Worked example: band gap, volume per atom and density of crystals that contain scandium

For this exercise we take 7 crystals that contain scandium and tabulate their band gap, volume per atom and density, values that were calculated with LDA using SIESTA. The mean atomic mass is fixed by the formula, so it is not among the calculated results. It is usual for band gaps calculated with LDA to fall below the measured values. The calculations use LDA, which usually gives slightly smaller volumes than measured and therefore slightly higher densities.

| crystal | band gap (eV) | mean atomic mass (u) | volume per atom (Å³) | density (g/cm³) |
|---|---|---|---|---|
| Sc2Sb2Te3 (R-3m) | 0.000 | 102.3 | 28.04 | 6.059 |
| ScAg4 (I4/m) | 0.000 | 95.3 | 16.59 | 9.537 |
| ScB5As6 (Amm2) | 0.000 | 45.7 | 15.47 | 4.908 |
| Sc2SN (P4/mmm) | 0.000 | 34.0 | 13.80 | 4.089 |
| CuScO2 (P6_3/mmc) | 2.427 | 35.1 | 12.19 | 4.784 |
| ScTaO4 (P2_1) | 3.059 | 48.3 | 10.47 | 7.662 |
| ScPO4 (I4_1/amd) | 4.701 | 23.3 | 10.08 | 3.842 |

The volume per atom is largest for Sc2Sb2Te3, at 28.04 Å³, and smallest for ScPO4, at 10.08 Å³. The volume per atom and the band gap tend to move in opposite directions: where the volume per atom is larger, the band gap is usually smaller. Among the crystals, 3 contain oxygen. Their mean volume per atom is 10.91 Å³, against 18.48 Å³ for the others.